For 15 crystals of space group I4/mmm, the elastic constant C33, mean nearest-neighbour distance and Young's modulus were calculated with PET-MAD-S 1.6, using UPET, and the results are collected in the following table.

\begin{tabular}{lrrr}
\hline
crystal & C33 (GPa) & mean nearest-neighbour distance (Å) & Young's modulus (GPa) \\
\hline
Tl2BC2 & 146 & 1.88 & 69.7 \\
Na2Li3F5 & 130 & 2.00 & 82.2 \\
Al2InN3 & 340 & 2.01 & 367.5 \\
ZnHg2N2 & 133 & 2.08 & 61.0 \\
Zr2TaC2N & 562 & 2.24 & 366.8 \\
Hf3Nb2C5 & 567 & 2.26 & 429.2 \\
Hf5C2N3 & 512 & 2.27 & 387.8 \\
Ba3PdO4 & 122 & 2.31 & 73.3 \\
V2Ga & 203 & 2.58 & 148.8 \\
WSi2 & 491 & 2.60 & 411.9 \\
CaCu2 & 106 & 2.63 & 67.7 \\
BaGe2P2 & 61 & 2.72 & 16.9 \\
TaW6 & 359 & 2.75 & 291.9 \\
Nb8Au & 183 & 2.85 & 103.3 \\
Rb2CdI4 & 26 & 3.16 & 10.4 \\
\hline
\end{tabular}

As the Young's modulus increases, the elastic constant C33 mostly increases too. Not every pair follows this pattern. For Na2Li3F5 the Young's modulus is 82.2 GPa and for Tl2BC2 it is 69.7 GPa, so Na2Li3F5 has the higher Young's modulus, yet the elastic constant C33 of Na2Li3F5, 130 GPa, is lower than the 146 GPa of Tl2BC2. The Young's modulus is highest for Hf3Nb2C5, at 429.2 GPa, and lowest for Rb2CdI4, at 10.4 GPa.